### Table of distance to the site's neighbours and gap between filled and empty levels for iodine-doped crystals that contain bromine

The following table holds the distance to the site's neighbours and gap between filled and empty levels of 6 iodine-doped crystals that contain bromine. The values come from calculations in VASP 6.6.1 with r2SCAN.

| crystal | crystal structure | defect | mean distance to neighbours (Å) | gap between filled and empty levels (eV) |
|---|---|---|---|---|
| RbBr | rock salt | I-doped, cell of 32 atoms | 3.5784 | 4.7 |
| Na6BrClO2 | Fm-3m | I-doped, cell of 40 atoms | 3.2336 | 2.7 |
| BaBr2 | Pnma | I-doped, cell of 24 atoms | 3.5577 | 4.5 |
| Cs3RbBr4 | Im-3m | I-doped, cell of 32 atoms | 3.8041 | 4.8 |
| Cs2AgBiBr6 | Fm-3m | I-doped, cell of 30 atoms | 2.9458 | 1.5 |
| CuBr | zinc blende | I-doped, cell of 32 atoms | 2.5547 | 0.9 |

In the table, the gap between filled and empty levels of I-doped Cs3RbBr4 (4.8 eV) is the largest, and that of I-doped CuBr (0.9 eV) the smallest. The sequence of crystals by gap between filled and empty levels matches their sequence by distance to the site's neighbours entry for entry.